For 12 films that contain oxygen, the table gives the ionisation energy and electron affinity as obtained from LDA calculations carried out with GPAW 26.7.0. Before these calculations, the structures were relaxed with a different method, PBEsol.

| crystal | crystal structure | film | ionisation energy (eV) | electron affinity (eV) |
|---|---|---|---|---|
| CdO(11-20) | wurtzite | 3.6 Å | 5.98 | 4.756 |
| SrSb2O6(10-11) | P-31m | 14.0 Å | 7.10 | 5.110 |
| YCoO3(11-20) | R-3c | 10.7 Å | 5.55 | 5.490 |
| TiGe2O6(001) | C2 | 17.3 Å | 8.64 | 5.037 |
| ZnO(10-10) | wurtzite | 5.6 Å | 6.23 | 4.939 |
| Cu2O(111) | Pn-3m | 7.3 Å | 4.82 | 4.209 |
| MgWO4(110) | I4_1/amd | 4.8 Å | 7.67 | 4.262 |
| In2O3(0001) | – | 10 Å, In at the surface | 7.05 | 5.643 |
| Al2O3(0001) | – | 13 Å, Al at the surface | 6.89 | 1.971 |
| MgCu2O3(100) | Pmmn | 4.0 Å | 5.58 | 5.373 |
| SnO2(110) | rutile | 16.8 Å | 7.58 | 7.049 |
| HfTiO4(100) | P-42_1m | 9.4 Å | 7.89 | 4.952 |

The electron affinity does not follow the ionisation energy in any recognisable way here. The highest ionisation energy in the table belongs to TiGe2O6(001) (8.64 eV), the lowest to Cu2O(111) (4.82 eV).